We calculated the volume per atom and net spin moment per atom outside the frozen 4f shells of 10 crystals of space group P6/mmm. The method was PBE, and the program was VASP 6.6.1. The results are in the table. The mean atomic mass came from the formula alone, not from the calculations.

\begin{tabular}{lrrr}
\hline
crystal & volume per atom (Å³) & mean atomic mass (u) & net moment per atom, without frozen 4f (μB) \\
\hline
TbCr6Ge6 & 14.48 & 69.75 & 0.00 \\
Tm3Fe13B2 & 13.17 & 69.69 & 1.38 \\
ErFe4C & 12.39 & 67.11 & 1.14 \\
Ho3Co11C4 & 11.44 & 66.17 & 0.27 \\
DyCr6Ge6 & 14.44 & 70.02 & 0.00 \\
TmGa2Ni3 & 14.80 & 80.74 & 0.00 \\
Dy3Fe6Co5B4 & 12.15 & 64.47 & 0.78 \\
NdDy2Al6Fe9 & 15.64 & 62.99 & 0.85 \\
SmHoCr8Si2 & 15.03 & 65.62 & 0.00 \\
HoFe6Ge2Sn4 & 16.28 & 86.16 & 0.95 \\
\hline
\end{tabular}

A similar mean atomic mass did not mean a similar net spin moment per atom outside the frozen 4f shells. Tm3Fe13B2 and DyCr6Ge6 had mean atomic mass values of 69.69 u and 70.02 u, but net spin moment per atom outside the frozen 4f shells values of 1.38 μB and 0.00 μB. In these crystals, the net spin moment per atom outside the frozen 4f shells did not follow the mean atomic mass in any clear way.